The following 6 crystals that contain praseodymium are listed with their volume per atom and formation energy, as calculated with PBE in the program VASP. Mean atomic masses are given for reference. They follow from the chemical formulas and are not results of the calculations.

```
crystal,structure,mean atomic mass (u),volume per atom (Å³),formation energy (eV/atom)
Pr2VB2,P4_2/mnm,70.9,19.58,0.09
PrMnSb,Pnma,105.9,24.24,-0.49
Pr3CoNi,Pnnm,108.1,25.17,-0.13
PrMn9Bi5,P6_3/mmc,112.0,22.48,0.40
Pr12Ni6Pb,Im-3,118.4,27.56,-0.27
Pr5NiPb3,P6_3/mcm,153.9,30.82,-0.51
```

On the whole, the crystals whose volume per atom is larger are those whose formation energy is lower. The trend does not hold everywhere. Compared with PrMnSb, Pr3CoNi has a larger volume per atom (25.17 Å³ against 24.24 Å³), but its formation energy is higher (-0.13 eV/atom against -0.49 eV/atom).